Crystals of three elements compared by density, formation energy and volume per atom

For 11 crystals of three elements we calculated density, formation energy and volume per atom with r2SCAN, using VASP 6.6.1, and collected the results in the table. The column for mean atomic mass is taken from the formula, not from the calculations.

```
crystal    structure  density (g/cm³)  formation energy (eV/atom)  mean atomic mass (u)  volume per atom (Å³)
Co5Ir3Mo8       Fmm2            12.55                     −0.0104                 102.4                  13.5
Ag4TeSe5        I4/m             7.25                     −0.0766                  95.4                  21.9
ZrNbZn2         Amm2             7.48                     −0.1144                  78.7                  17.5
TaMo5N6         P3m1             8.54                     −0.3519                  62.1                  12.1
Al3CuRu         I4mm             6.03                     −0.4801                  49.1                  13.5
HgCdSe2         P3m1             6.67                     −0.4905                 117.7                  29.3
HfTi7Si8          Cm             5.09                     −0.7963                  46.1                  15.1
LaIrGe        I4_1md             9.84                     −0.9650                 134.6                  22.7
Zn3CdO4           Pm             5.99                     −1.5148                  46.6                  12.9
WSnO5           I4mm             4.87                     −1.8584                  54.6                  18.6
LiNbO3          C2/m             4.13                     −2.7976                  29.6                  11.9
```

Crystals with a higher mean atomic mass mostly have a higher density as well. An exception appears with HgCdSe2 (mean atomic mass 117.7 u, density 6.67 g/cm³) and TaMo5N6 (mean atomic mass 62.1 u, density 8.54 g/cm³): the crystal with the higher mean atomic mass, HgCdSe2, has the lower density. The lower density of HgCdSe2 comes from its larger volume per atom: 29.3 Å³ for HgCdSe2 and 12.1 Å³ for TaMo5N6. This outweighs the heavier atoms of HgCdSe2. For the 3 crystals that contain oxygen, the mean density is 5.00 g/cm³. For all other crystals it is 7.93 g/cm³.